Films with (110) faces and their calculated surface energy, mean nearest-neighbour distance and work function

Using PBEsol in the unnamed plane-wave code, we obtain the surface energy, mean nearest-neighbour distance and work function of 18 films with (110) faces. The table below lists the results.

```json
[
  {"crystal": "BeNi(110)", "crystal structure": "CsCl type", "film": "9.1 Å", "surface energy (J/m²)": 2.61, "mean nearest-neighbour distance (Å)": 2.2147, "work function (eV)": 5.242},
  {"crystal": "VNiPt(110)", "crystal structure": "Pmmm", "film": "8.5 Å", "surface energy (J/m²)": 2.42, "mean nearest-neighbour distance (Å)": 2.4815, "work function (eV)": 5.139},
  {"crystal": "AlIr(110)", "crystal structure": "CsCl type", "film": "4.2 Å", "surface energy (J/m²)": 2.43, "mean nearest-neighbour distance (Å)": 2.5832, "work function (eV)": 5.087},
  {"crystal": "ZnAlIr4B4(110)", "crystal structure": "C2/m", "film": "8.5 Å", "surface energy (J/m²)": 2.67, "mean nearest-neighbour distance (Å)": 2.1580, "work function (eV)": 4.903},
  {"crystal": "CoNiCu(110)", "crystal structure": "I4mm", "film": "8.7 Å", "surface energy (J/m²)": 2.48, "mean nearest-neighbour distance (Å)": 2.3996, "work function (eV)": 4.846},
  {"crystal": "CoCu2(110)", "crystal structure": "I4/mmm", "film": "5.2 Å", "surface energy (J/m²)": 2.19, "mean nearest-neighbour distance (Å)": 2.4237, "work function (eV)": 4.705},
  {"crystal": "NiSi(110)", "crystal structure": "Pnma", "film": "7.0 Å", "surface energy (J/m²)": 2.26, "mean nearest-neighbour distance (Å)": 2.2052, "work function (eV)": 4.667},
  {"crystal": "Ni(110)", "crystal structure": "fcc", "film": "18.4 Å", "surface energy (J/m²)": 2.70, "mean nearest-neighbour distance (Å)": 2.4135, "work function (eV)": 4.642},
  {"crystal": "NiGe(110)", "crystal structure": "Pnma", "film": "8.7 Å", "surface energy (J/m²)": 1.79, "mean nearest-neighbour distance (Å)": 2.2847, "work function (eV)": 4.553},
  {"crystal": "TiNb2Mo3(110)", "crystal structure": "P4/mmm", "film": "4.5 Å", "surface energy (J/m²)": 2.71, "mean nearest-neighbour distance (Å)": 2.5909, "work function (eV)": 4.545},
  {"crystal": "Mn2NiPd(110)", "crystal structure": "P4/mmm", "film": "4.1 Å", "surface energy (J/m²)": 1.86, "mean nearest-neighbour distance (Å)": 2.4545, "work function (eV)": 4.526},
  {"crystal": "Al2CuAg(110)", "crystal structure": "Pmmm", "film": "4.1 Å", "surface energy (J/m²)": 1.13, "mean nearest-neighbour distance (Å)": 2.5919, "work function (eV)": 4.447},
  {"crystal": "In2Te(110)", "crystal structure": "C2/m", "film": "12.4 Å", "surface energy (J/m²)": 0.36, "mean nearest-neighbour distance (Å)": 2.9599, "work function (eV)": 4.223},
  {"crystal": "Hf2AlPt2Sb(110)", "crystal structure": "I-42d", "film": "6.6 Å", "surface energy (J/m²)": 1.94, "mean nearest-neighbour distance (Å)": 2.5957, "work function (eV)": 4.216},
  {"crystal": "Mo5As4(110)", "crystal structure": "I4/m", "film": "20.3 Å", "surface energy (J/m²)": 1.18, "mean nearest-neighbour distance (Å)": 2.5093, "work function (eV)": 4.214},
  {"crystal": "Ta5As4(110)", "crystal structure": "I4/m", "film": "20.8 Å", "surface energy (J/m²)": 1.15, "mean nearest-neighbour distance (Å)": 2.6218, "work function (eV)": 4.071},
  {"crystal": "YBi(110)", "crystal structure": "rock salt", "film": "11.0 Å", "surface energy (J/m²)": 1.07, "mean nearest-neighbour distance (Å)": 3.0747, "work function (eV)": 3.911},
  {"crystal": "LaSe(110)", "crystal structure": "rock salt", "film": "4.3 Å", "surface energy (J/m²)": 1.01, "mean nearest-neighbour distance (Å)": 2.8831, "work function (eV)": 2.633}
]
```

The work function and the surface energy largely go together: a larger work function usually comes with a higher surface energy. VNiPt(110) and TiNb2Mo3(110) go against this tendency: VNiPt(110) has the larger work function (5.139 eV against 4.545 eV), yet its surface energy is lower (2.42 J/m² against 2.71 J/m²).